We report the mean nearest-neighbour distance, Poisson's ratio, Young's modulus and transverse speed of sound of 12 crystals of space group I4/mmm, calculated at the SevenNet-0 level with SevenNet.

<table>
<tr><th>crystal</th><th>mean nearest-neighbour distance (Å)</th><th>Poisson's ratio</th><th>Young's modulus (GPa)</th><th>transverse speed of sound (km/s)</th></tr>
<tr><td>HfTi2N3</td><td>2.127</td><td>0.3134</td><td>323</td><td>3.83</td></tr>
<tr><td>Zr4HfC2N3</td><td>2.314</td><td>0.2862</td><td>311</td><td>3.86</td></tr>
<tr><td>WSi2</td><td>2.624</td><td>0.3646</td><td>176</td><td>2.58</td></tr>
<tr><td>Ba4TiTa2FeO12</td><td>2.151</td><td>0.2806</td><td>176</td><td>3.11</td></tr>
<tr><td>Co2NiPt</td><td>2.574</td><td>0.3784</td><td>146</td><td>2.05</td></tr>
<tr><td>SrCaCr2O4</td><td>2.175</td><td>0.2685</td><td>128</td><td>3.35</td></tr>
<tr><td>SrCaCo2O4</td><td>2.129</td><td>0.3144</td><td>103</td><td>2.82</td></tr>
<tr><td>K2MgH4</td><td>2.240</td><td>0.2349</td><td>46</td><td>3.44</td></tr>
<tr><td>Nb2Se5</td><td>2.466</td><td>0.3648</td><td>40</td><td>2.10</td></tr>
<tr><td>K2CaH4</td><td>2.358</td><td>0.2282</td><td>33</td><td>3.03</td></tr>
<tr><td>TiAu8</td><td>2.882</td><td>0.4632</td><td>31</td><td>0.80</td></tr>
<tr><td>In2CdAg5</td><td>3.003</td><td>0.4326</td><td>30</td><td>1.06</td></tr>
</table>

We find the smallest mean nearest-neighbour distance for HfTi2N3, 2.127 Å, and the largest for In2CdAg5, 3.003 Å. The data show a tendency for transverse speed of sound to be lower where mean nearest-neighbour distance is larger. For Zr4HfC2N3 and SrCaCo2O4, the trend is reversed: 2.314 Å against 2.129 Å in mean nearest-neighbour distance, but 3.86 km/s against 2.82 km/s in transverse speed of sound, so the transverse speed of sound of Zr4HfC2N3 is higher.